### Calculated work function, surface energy and mean nearest-neighbour distance of films with (110) faces

I used SIESTA 5.4.2 with LDA to calculate the work function, surface energy and mean nearest-neighbour distance for 18 films with (110) faces. The table gives the values I obtained.

```
crystal       crystal structure    film  work function (eV)  surface energy (J/m²)  mean nearest-neighbour distance (Å)
NbO(110)                  Pm-3m   4.0 Å               2.922                   3.27                               1.9829
AlCo(110)             CsCl type   7.9 Å               4.910                   2.72                               2.3902
Cu(110)                     fcc   8.8 Å               4.584                   2.51                               2.4332
Fe2PdPt(110)               Pmmm   8.7 Å               5.231                   2.43                               2.5681
Pd(110)                     fcc   9.6 Å               5.206                   2.32                               2.6498
ZrTiSi2(110)             Pmn2_1   9.7 Å               4.137                   2.28                               2.4918
AuPd(110)                P4/mmm  12.0 Å               5.693                   1.96                               2.7569
FeSi2(110)             fluorite   7.6 Å               4.858                   1.96                               2.3010
Al2PtRh(110)             P4/mmm  11.0 Å               4.861                   1.61                               2.5204
NiSi(110)                 P2_13   9.5 Å               4.831                   1.47                               2.2807
AlPt(110)             CsCl type  13.0 Å               4.824                   1.40                               2.5846
MgAu(110)             CsCl type   9.2 Å               4.052                   1.27                               2.7555
MgCdAg2(110)            Heusler   7.0 Å               4.250                   1.22                               2.7972
CdS(110)              rock salt  13.4 Å               5.044                   0.94                               2.6063
NiAs2(110)             fluorite   8.3 Å               4.913                   0.90                               2.3919
GeSnSb2(110)              I-42d  11.5 Å               4.314                   0.48                               2.8194
In(110)                     bcc   7.9 Å               4.030                   0.46                               3.1799
Sn(110)                     fcc   6.8 Å               4.154                   0.41                               3.0363
```

Of all the crystals in the table, In(110) has the largest mean nearest-neighbour distance (3.1799 Å) and NbO(110) the smallest (1.9829 Å). As far as I can see, the surface energy tends to be lower where the mean nearest-neighbour distance is larger, with some exceptions. An example that breaks the pattern is AuPd(110) compared with NiAs2(110). Its mean nearest-neighbour distance (2.7569 Å) is larger than that of NiAs2(110) (2.3919 Å), and still its surface energy (1.96 J/m²) is higher than the 0.90 J/m² of NiAs2(110). The comparison of Fe2PdPt(110) with NiSi(110) breaks the tendency too: Fe2PdPt(110) has a larger mean nearest-neighbour distance, 2.5681 Å rather than 2.2807 Å, but a surface energy that is higher, 2.43 J/m² rather than 1.47 J/m². Cu(110) and NiAs2(110) have nearly the same mean nearest-neighbour distance (2.4332 Å and 2.3919 Å), but their surface energies are clearly different, at 2.51 J/m² and 0.90 J/m².